# Table of defect formation energy and density of states near the Fermi level, point defects in crystals that contain silver

Listed: defect formation energy and density of states near the Fermi level of 17 point defects in crystals that contain silver. All values were calculated with PBEsol in VASP 6.6.1.

| crystal | crystal structure | defect | defect formation energy (eV) | DOS within 0.4 eV of the Fermi level (states/eV per atom) |
|---|---|---|---|---|
| Ni7Ag | Fm-3m | Ag-on-Ni antisite (next to 2 Ag and 10 Ni), cell of 32 atoms | -0.44 | 1.51 |
| Ag3As | P6_3cm | Ag vacancy (site 3 of 4), cell of 23 atoms | 0.18 | 0.23 |
| CaHfAg2Sn4 | P4/mmm | Ag vacancy (next to 4 Ca and 8 Sn), cell of 31 atoms | 0.30 | 0.45 |
| Ni2Cu3AgSn2 | Pm | Ag-on-Sn antisite (site 1 of 2), cell of 32 atoms | 0.58 | 0.45 |
| AlAg | P3m1 | H interstitial, cell of 33 atoms | 0.61 | 0.33 |
| Mg14AgSb | P-6m2 | Mg vacancy (next to 10 Mg and 2 Sb), cell of 31 atoms | 0.65 | 0.42 |
| In4CuAg | I422 | In vacancy, cell of 23 atoms | 0.77 | 0.41 |
| SrNiAgAs2 | I-4m2 | As-on-Ag antisite, +2% biaxial strain in the (001) plane, cell of 25 atoms | 0.77 | 0.43 |
| SrAg2Si2 | I4/mmm | Ag-on-Si antisite, cell of 25 atoms | 0.85 | 0.33 |
| CoCu2Ag | Pmm2 | C interstitial, cell of 33 atoms | 0.92 | 0.76 |
| Al5Cu4Ag | Cm | Al-on-Cu antisite (next to 7 Al and 4 Cu), cell of 30 atoms | 1.10 | 0.23 |
| Li3Ag3Sn2 | Pmm2 | Sn interstitial, −1% biaxial strain in the (001) plane, cell of 33 atoms | 1.66 | 0.24 |
| ZrAg | R-3m | Zr vacancy, cell of 31 atoms | 1.67 | 0.89 |
| ZrCu4Ag | F-43m | Cu-on-Zr antisite, cell of 24 atoms | 2.14 | 0.48 |
| ZnAgPt2 | Pmmm | Zn vacancy, +1% biaxial strain in the (100) plane, cell of 31 atoms | 2.65 | 0.47 |
| Ta2AgSb3 | P-4m2 | Sb vacancy (5-fold site), cell of 23 atoms | 3.79 | 0.60 |
| TaAgS3 | Cmcm | Ta vacancy, cell of 29 atoms | 5.64 | 0.32 |

Split by whether they contain nickel, the crystals give mean densities of states near the Fermi level of 0.80 states/eV per atom (3 crystals) and 0.44 states/eV per atom (the rest). Sorting by the density of states near the Fermi level gives no clear ordering of the defect formation energy.

Neutral defects are assumed throughout. The energies are referred to exchange of atoms with the pure elements.